For 12 crystals that contain iron, the degree of spin polarisation near the Fermi level and density of states near the Fermi level were calculated at the r2SCAN level using VASP 6.6.1. The results are collected in the following table. These calculations start from structures relaxed with PBE.

```
crystal    structure  degree of spin polarisation (%)  DOS within 0.2 eV of the Fermi level (states/eV per atom)
Fe4Pt         I4/mmm                               61                                                       0.67
Fe3Pd3Pt2      P-4m2                               56                                                       0.70
CrFeO3           R32                               21                                                       0.53
Fe3Ni2          Immm                               63                                                       0.69
FeCo7         P4/mmm                               62                                                       0.66
FeNi       CsCl type                               77                                                       1.32
FeCoPt2        I-4m2                               53                                                       0.66
Mn2Fe3          Immm                               24                                                       0.91
Fe3W3Sn2       P-6m2                               21                                                       0.41
TaFePb2O6       Pmm2                               51                                                       0.08
KFeSe2          C2/c                               98                                                       0.31
FeNi            P4mm                               59                                                       0.71
```

Plotting the density of states near the Fermi level against the degree of spin polarisation near the Fermi level for these entries gives no recognizable trend.